For 17 point defects in crystals that contain indium we calculated change in volume per atom and distance to the site's neighbours with SevenNet-0, using SevenNet 0.13.0, and collected the results in the table.

```
crystal	crystal structure	defect	change in volume (%)	mean distance to neighbours (Å)
Al3GaInN5	R3m	Hg-doped, cell of 40 atoms	-0.02	2.183
AlIn2P3	P3m1	Ge-doped, cell of 24 atoms	1.16	2.556
GaIn3O6	R3	16.7% P	19.42	2.380
MnAlIn	Fmmm	12.5% Ge	0.26	2.808
InP	wurtzite	Ir-doped, cell of 36 atoms	-1.66	2.325
InAlSb2	I-42d	Si-doped, cell of 32 atoms	-1.49	2.560
InTe	I4/mcm	6.25% Al	-0.51	2.684
In	hcp	Sn-doped, cell of 36 atoms	0.02	3.388
YSc2In3N6	Cm	16.7% O	2.44	2.451
Ga3In3SbAs5	P3m1	Ge-doped, cell of 48 atoms	0.05	2.541
Ga2InP3	P3m1	Si-doped, cell of 24 atoms	-0.57	2.334
AlGaIn2N4	Pm	Si-doped, cell of 32 atoms	-1.57	1.791
YSc2InN4	I4/mmm	C-doped, cell of 32 atoms	0.48	2.348
In3Sb2P	P3m1	S-doped, cell of 24 atoms	-1.77	2.682
Mg2InSbN4	Pmn2_1	Ag-doped, cell of 64 atoms	0.65	2.280
AlInCu2O4	P-6m2	16.7% Si	-1.17	1.889
InCuTeS	R3m	Ni-doped, cell of 28 atoms	-0.76	2.411
```

The largest change in volume per atom in the table belongs to GaIn3O6 with 16.7% P, at 19.42 %. At the other end is S-doped In3Sb2P, with −1.77 %. In this table, the distance to the site's neighbours and the change in volume per atom are not related in any clear way. Compare GaIn3O6 with 16.7% P and C-doped YSc2InN4. Their distances to the site's neighbours are nearly equal (2.380 Å against 2.348 Å), yet the change in volume per atom of GaIn3O6 with 16.7% P is 19.42 % and that of C-doped YSc2InN4 is 0.48 %.